### Density and shear modulus computed for a set of crystals that contain hydrogen

What follows are 16 crystals that contain hydrogen with their density and shear modulus. Every value comes from our own MACE-MPA-0 calculations in MACE 0.3.16.

\begin{tabular}{lrr}
\hline
crystal & density (g/cm³) & shear modulus (GPa) \\
\hline
CdGeH2O4 (Pm) & 5.52 & 55.66 \\
La5Y3H8O8 (P-4m2) & 5.27 & 56.27 \\
K2PtH6 (Fm-3m) & 3.44 & 9.28 \\
LiZnP2HO7 (P-1) & 3.18 & 27.57 \\
TaVH (Cm) & 11.24 & 55.05 \\
RbMgHBr2 (Pmmm) & 3.57 & 17.94 \\
CuSiH2O4 (Pm) & 4.11 & 56.03 \\
BaCaLi2H6 (Fm-3m) & 2.86 & 49.10 \\
Ca2OsH6 (Fm-3m) & 4.79 & 41.15 \\
YHO (Fddd) & 4.14 & 49.38 \\
Th2GaH4 (I4/mcm) & 9.51 & 56.18 \\
Th2InH4 (I4/mcm) & 9.75 & 55.89 \\
CdSiH2O4 (Pm) & 4.97 & 64.36 \\
Na2PtH6 (Fm-3m) & 4.12 & 19.40 \\
MgWH2O5 (P-1) & 4.27 & 28.12 \\
CsRbKScH6 (F-43m) & 2.57 & 12.16 \\
\hline
\end{tabular}

The highest density belongs to TaVH, with 11.24 g/cm³, and the lowest density to CsRbKScH6, with 2.57 g/cm³. The shear modulus and the density mostly rise together here, with a few crystals out of step. For CdSiH2O4 and TaVH the rule breaks down. The shear modulus is 64.36 GPa for CdSiH2O4 and 55.05 GPa for TaVH, while the density is 4.97 g/cm³ for CdSiH2O4 and 11.24 g/cm³ for TaVH, so the density of CdSiH2O4 is lower. A further exception comes from comparing CuSiH2O4 with Ca2OsH6. For shear modulus, CuSiH2O4 reaches 56.03 GPa and Ca2OsH6 reaches 41.15 GPa, so the shear modulus of CuSiH2O4 is higher. Even so, the density of CuSiH2O4 (4.11 g/cm³) is lower than that of Ca2OsH6 (4.79 g/cm³). Although CdGeH2O4 and Th2GaH4 are close in shear modulus (55.66 GPa and 56.18 GPa), they are well apart in density (5.52 g/cm³ and 9.51 g/cm³).